We calculated the maximum atomic spin moments for 7 crystals that contain oxygen with PBE in CP2K. The results are given in the table. Before these calculations, the crystal structures had been relaxed with LDA. The mean atomic mass in the table was not a result of the calculations but followed directly from the formula.

| crystal | structure | mean atomic mass (u) | max. spin moment of an atom (μB) |
|---|---|---|---|
| GaIn4CuO8 | F-43m | 51.47 | 0.00 |
| HfV2WO8 | Cmmm | 49.35 | 1.77 |
| V4CdHgO8 | F-43m | 46.05 | 2.05 |
| TiTa2VO8 | Cm | 49.06 | 2.17 |
| Sr2TiMnO6 | Fm-3m | 37.40 | 2.63 |
| La2AlFeO6 | Fm-3m | 45.66 | 3.92 |
| ZrTiMn2O6 | R3 | 34.50 | 4.68 |

As a rule, though not without exceptions, the crystals with the larger maximum atomic spin moment were those with the lower mean atomic mass. This did not hold for TiTa2VO8 and V4CdHgO8. Although the maximum atomic spin moment was larger for TiTa2VO8 (2.17 μB) than for V4CdHgO8 (2.05 μB), the mean atomic mass of TiTa2VO8 (49.06 u) was higher than that of V4CdHgO8 (46.05 u). The maximum atomic spin moment was largest for ZrTiMn2O6 and smallest for GaIn4CuO8, with values of 4.68 μB and 0.00 μB.